### Data brief on films that contain oxygen: surface energy and minimum direct gap

Below are the surface energy and minimum direct gap of 13 films that contain oxygen, each calculated with r2SCAN using the unnamed plane-wave code.

```
crystal         crystal structure    film  surface energy (J/m²)  minimum direct gap (eV)
CO2(101)                 P4_12_12   9.9 Å                  −0.11                      5.5
KBrO3(11-20)                  R3m  17.8 Å                   0.20                      4.4
LaAlO3(11-20)                R-3c  10.7 Å                   1.51                      4.3
HfO2(100)                  P2_1/c  10.0 Å                   1.91                      4.2
Ca2Ge3O8(110)                C2/m   5.1 Å                   0.90                      3.8
TiZnO3(0001)                  R-3   9.2 Å                   0.73                      3.7
Li2O(311)            antifluorite   9.7 Å                   1.68                      3.2
Sr2HfSnO6(100)               I4/m   8.7 Å                   1.40                      3.1
TiO2(110)                  rutile   6.5 Å                   0.51                      2.8
ZnGeO3(10-11)                 R-3  12.4 Å                   1.54                      2.4
MgZn2O3(010)                 Imm2   9.8 Å                   1.17                      2.3
AlGaTeO6(100)             P-42_1m   9.1 Å                   1.53                      1.8
Sr3SiO(001)                  Pnma   7.0 Å                   0.60                      0.3
```

Across this table, knowing the minimum direct gap says little about the surface energy. I find the highest surface energy for HfO2(100) (1.91 J/m²) and the lowest for CO2(101) (−0.11 J/m²).